For each of 12 crystals that contain gallium, the table gives the effective hole mass and formation energy as calculated with r2SCAN in the unnamed plane-wave code.

| crystal | structure | hole mass (mₑ) | formation energy (eV/atom) |
|---|---|---|---|
| GaCdSbSe | R3m | 0.100 | −0.484 |
| Ga3In2As2P3 | R3m | 0.179 | −0.406 |
| AlGa2In3As3P3 | P31m | 0.187 | −0.402 |
| ZnAlGaSiAs4 | I-4 | 0.220 | −0.410 |
| GaAg2BTe4 | I-4 | 0.232 | −0.098 |
| AlGa3In2P6 | Cm | 0.249 | −0.321 |
| Y4AlGaAs6 | P3m1 | 0.256 | −0.958 |
| MgGaInTe4 | I-4 | 0.315 | −0.620 |
| GaAl3N4 | P-43m | 0.643 | −1.369 |
| ScGa2BN4 | P3m1 | 0.802 | −0.737 |
| Al2GaInCu4O8 | C2/m | 1.081 | −1.801 |
| VGaO4 | Cmmm | 1.751 | −2.238 |

The effective hole mass and the formation energy tend to move in opposite directions in this set. GaAg2BTe4 does not follow this: its effective hole mass is larger than that of GaCdSbSe (0.232 mₑ against 0.100 mₑ), yet its formation energy is higher (−0.098 eV/atom against −0.484 eV/atom).